# Crystals that contain antimony: mean nearest-neighbour distance and density

The mean nearest-neighbour distance and density of 9 crystals that contain antimony were obtained from rev-vdW-DF2 calculations run in CP2K 2026.2, and the results are tabulated here.

| crystal | structure | mean nearest-neighbour distance (Å) | density (g/cm³) |
|---|---|---|---|
| AlGaSbP | Pmm2 | 2.489 | 4.12 |
| GaInSbP | R3m | 2.514 | 4.97 |
| Si4Sb3Br3 | P2_1/m | 2.516 | 3.92 |
| Ga3SbAs2 | Imm2 | 2.519 | 5.15 |
| NbSbI4Cl4 | Pmmm | 2.653 | 4.51 |
| In3SbAs2 | Imm2 | 2.710 | 5.35 |
| TaSbSe4 | P-6m2 | 2.737 | 6.91 |
| Cu2AgSb | F-43m | 2.830 | 8.49 |
| Pt2SnSb2Te6 | R3m | 2.949 | 7.94 |

The density ranged from 3.92 g/cm³ for Si4Sb3Br3 to 8.49 g/cm³ for Cu2AgSb. In most cases, a larger mean nearest-neighbour distance went with a higher density. Si4Sb3Br3 and AlGaSbP went against this. With a mean nearest-neighbour distance of 2.516 Å, Si4Sb3Br3 exceeded AlGaSbP, at 2.489 Å, yet the density of Si4Sb3Br3 was 3.92 g/cm³ and thus lower than the 4.12 g/cm³ of AlGaSbP. Splitting the table into the 3 crystals that contain gallium and the rest gave mean densities of 4.75 g/cm³ and 6.19 g/cm³.